### Properties of point defects in crystals that contain titanium: maximum gap near the Fermi level and change in volume per atom

This table contains maximum gap near the Fermi level and change in volume per atom of 13 point defects in crystals that contain titanium, computed at the PBEsol level with Quantum ESPRESSO.

| crystal | crystal structure | defect | max. gap near the Fermi level (eV) | change in volume (%) |
|---|---|---|---|---|
| ZrHf2TiO8 | I-4 | Si-doped, cell of 48 atoms | 3.320 | -1.329 |
| HfTiO4 | P2_12_12 | Ga-doped, cell of 24 atoms | 2.807 | 0.558 |
| Sr2ZrTiO6 | I4/m | Cl-doped, cell of 40 atoms | 2.779 | 2.930 |
| BaTiO3 | R3m | Zr-doped, +1% biaxial strain in the (0001) plane, cell of 35 atoms | 2.385 | 0.781 |
| BaSr7Ti8O24 | Pm-3m | Y-doped, cell of 40 atoms | 2.037 | -0.587 |
| SrTiO3 | cubic perovskite | Zr-doped, cell of 35 atoms | 2.010 | 2.682 |
| PbTiO3 | P4mm | 16.7% Sc | 1.911 | 2.328 |
| ZrTiPb2O6 | Amm2 | 8.33% N | 1.724 | 0.249 |
| TiGeO4 | Cmmm | 25% In | 1.574 | 4.308 |
| BaSrTi2O6 | I4mm | N-doped, cell of 30 atoms | 1.010 | 0.324 |
| Mg2TiO4 | Imma | P-doped, cell of 28 atoms | 0.928 | 5.020 |
| KTiCuN2 | P-4m2 | 25% Sr | 0.872 | -1.612 |
| TiPtSn | half-Heusler | Hf-doped, cell of 24 atoms | 0.797 | 1.026 |

No clear relation between the maximum gap near the Fermi level and the change in volume per atom is seen in this table.